For 11 crystals that contain aluminium, mean nearest-neighbour distance and formation energy were calculated with SevenNet-l3i5+D3(BJ), using SevenNet. The results are tabulated below. The mass column is derived from the formula alone.

| crystal | mean nearest-neighbour distance (Å) | mean atomic mass (u) | formation energy (eV/atom) |
|---|---|---|---|
| Al2GaIn3Se4S2 (Cm) | 2.485 | 71 | -0.58 |
| Al4Se3S (P3m1) | 2.421 | 47 | -0.72 |
| AlGa10InAs2P10 (P1) | 2.323 | 54 | -0.23 |
| YAlN2 (P-6m2) | 2.149 | 36 | -1.14 |
| YSc2Al2N5 (Immm) | 2.119 | 30 | -1.55 |
| LaAl2BiO6 (P4_2/mcm) | 2.022 | 50 | -2.80 |
| NaZr2AlO6 (Pmm2) | 2.001 | 33 | -2.80 |
| AlInO3 (P6_3/mmc) | 1.948 | 38 | -2.35 |
| ScAlO3 (R3c) | 1.918 | 24 | -3.33 |
| ScAl3N4 (P3m1) | 1.912 | 23 | -1.53 |
| ScAlO3 (Cm) | 1.859 | 24 | -3.21 |

- As a rule, the mean atomic mass is higher in crystals whose mean nearest-neighbour distance is larger.
- YSc2Al2N5 and AlInO3 break the pattern. Mean nearest-neighbour distance: 2.119 Å for YSc2Al2N5, 1.948 Å for AlInO3. Mean atomic mass: 30 u for YSc2Al2N5, 38 u for AlInO3, so the mean atomic mass of YSc2Al2N5 is lower.
- Al2GaIn3Se4S2 has the largest mean nearest-neighbour distance, 2.485 Å. ScAlO3 (Cm) has the smallest, 1.859 Å.